Mean nearest-neighbour distance and density of crystals that contain barium

Using PET-OMat-S in UPET 0.3.1, mean nearest-neighbour distance and density were calculated for 7 crystals that contain barium, and the table gives the results. The mean atomic mass is not a result of the calculations but follows directly from the formula.

| crystal | structure | mean nearest-neighbour distance (Å) | density (g/cm³) | mean atomic mass (u) |
|---|---|---|---|---|
| BaSb2 | P2_1/m | 3.1521 | 5.79 | 127.0 |
| BaMn2As2 | I4/mmm | 2.5931 | 6.52 | 79.4 |
| BaTi2PbS6 | P4/mmm | 2.5910 | 4.73 | 63.3 |
| BaSrZrHfO6 | F-43m | 2.2615 | 6.68 | 59.1 |
| Ba2InPO6 | P4/mmm | 2.0719 | 6.21 | 51.6 |
| BaGeF6 | R-3m | 1.9622 | 4.60 | 40.5 |
| BaB2C6 | Amm2 | 1.6305 | 3.11 | 25.7 |

With 3.1521 Å, BaSb2 has the largest mean nearest-neighbour distance in the table, while BaB2C6 has the smallest, 1.6305 Å. Every crystal keeps its place whether the table is sorted by mean nearest-neighbour distance or by mean atomic mass.